Crystals of space group P-62m that contain lead: computed elastic constant C13, lattice parameter a and elastic constant C12

The following table holds the elastic constant C13, lattice parameter a and elastic constant C12 of 6 crystals of space group P-62m that contain lead. All values come from calculations with MACE-MPA-0 in MACE 0.3.16.

| crystal | C13 (GPa) | a (Å) | C12 (GPa) |
|---|---|---|---|
| Ti3Co3Si2Pb | 135.2 | 6.3169 | 93 |
| Ni6Pb2B | 78.2 | 6.7150 | 114 |
| Mg10CdPb | 25.2 | 5.5589 | 28 |
| Li6NiPb2 | 16.5 | 7.9066 | 14 |
| Li6PtPb2 | 16.2 | 7.9603 | 15 |
| Li6FePb2 | 11.1 | 8.1539 | 12 |

Li6FePb2 gives the largest lattice parameter a, 8.1539 Å. At the other end, Mg10CdPb gives 5.5589 Å. Crystals with a larger lattice parameter a mostly have a lower elastic constant C13. A case that does not fit is the comparison of Ti3Co3Si2Pb (lattice parameter a 6.3169 Å, elastic constant C13 135.2 GPa) with Mg10CdPb (lattice parameter a 5.5589 Å, elastic constant C13 25.2 GPa), where the larger lattice parameter a is accompanied by a higher elastic constant C13.